This table lists the elastic constant C13 and Debye temperature of 18 crystals that contain strontium, as calculated with PET-OMAD-S in UPET.

```
crystal    structure  C13 (GPa)  elastic Debye temperature (K)
SrZn2N2        P-3m1      73.87                          507.6
SrZnCuGe2      I-4m2      47.08                          290.8
SrHBr         P4/nmm      25.97                          267.3
SrZrB4C4        P4/m      51.34                          811.4
SrGaSiH         P3m1      26.06                          376.0
SrCo2Si2      I4/mmm      56.76                          465.4
SrGa2P2     P6_3/mmc      26.64                          376.6
SrB2C2        I4/mcm      29.02                          721.7
SrAgP       P6_3/mmc      27.84                          309.8
SrPb2      CdI2 type      15.95                          124.6
Sr2CaTe3       P-3m1      25.72                          218.6
Sr2VInO6      P4/mmm      78.93                          497.7
Sr2BN2Cl        R-3m      30.94                          259.0
SrHg       CsCl type      17.58                          161.6
SrHfB4C4        P4/m      53.54                          703.4
SrMg2       P6_3/mmc      14.35                          239.9
SrWSe4        I4_1/a      25.70                          140.3
Sr2IN           R-3m      21.58                          254.9
```

Crystals with a higher elastic constant C13 mostly have a higher Debye temperature as well. Against the tendency, SrCo2Si2 has a higher elastic constant C13 than SrB2C2 (56.76 GPa against 29.02 GPa) and still a Debye temperature that is lower, 465.4 K against 721.7 K. A mean Debye temperature of 745.5 K is found for the 3 crystals that contain carbon, against 299.3 K for the others.